Below are 7 point defects in crystals that contain yttrium with their gap between filled and empty levels and maximum atomic spin moment, each calculated in CP2K using PBE.

```
crystal    crystal structure                            defect  gap between filled and empty levels (eV)  max. spin moment of an atom (μB)
YScAl4N6                  Cm                           8.33% C                                      0.30                               0.7
YTaO4                   P2/c                           12.5% N                                      0.23                               0.7
YSc2Al2N5               C2/m  H interstitial, cell of 31 atoms                                      0.00                               0.2
YSc4N5                  Immm        Pb-doped, cell of 30 atoms                                      0.00                               0.3
YScInN3                 Pmmm  Y interstitial, cell of 25 atoms                                      0.00                               0.2
LuY2ScO6                  R3        Cd-doped, cell of 40 atoms                                      0.00                               0.1
LaYAl2O6                 R32       Y vacancy, cell of 39 atoms                                      0.00                               0.4
```

Sorting by maximum atomic spin moment roughly sorts by gap between filled and empty levels too: the larger the maximum atomic spin moment, the larger the gap between filled and empty levels, on the whole.